Calculated density of states near the Fermi level and Fermi velocity for 17 crystals of two elements follow. Method: PBE+SOC, program: VASP 6.6.1.

| crystal | structure | DOS within 0.2 eV of the Fermi level (states/eV per atom) | mean Fermi velocity (×10⁵ m/s) |
|---|---|---|---|
| InCu3 | Cu3Au type | 0.294 | 11.411 |
| In2Au | antifluorite | 0.360 | 11.072 |
| NbN | rock salt | 0.525 | 7.910 |
| TiN | rock salt | 0.430 | 6.896 |
| YBi | rock salt | 0.183 | 6.782 |
| WN | WC type | 0.541 | 6.479 |
| MoC | WC type | 0.218 | 5.468 |
| NbRh3 | Cu3Au type | 0.602 | 4.981 |
| WC | WC type | 0.151 | 4.702 |
| NbRu | Cmmm | 1.287 | 4.444 |
| HfRh3 | Cu3Au type | 0.908 | 4.134 |
| NbRu | R-3m | 1.320 | 3.999 |
| TiRh3 | Cu3Au type | 0.921 | 3.961 |
| TaC | WC type | 0.797 | 3.714 |
| NbC | WC type | 0.830 | 3.568 |
| TiIr3 | I4/mmm | 0.760 | 3.464 |
| NbRu | CsCl type | 1.650 | 3.178 |

The table shows Fermi velocity falling as density of states near the Fermi level rises. Crystals with a higher density of states near the Fermi level mostly have a lower Fermi velocity. Compare NbN and WC: density of states near the Fermi level is 0.525 states/eV per atom and 0.151 states/eV per atom, Fermi velocity is 7.910 ×10⁵ m/s and 4.702 ×10⁵ m/s. So NbN has the higher density of states near the Fermi level but the higher Fermi velocity.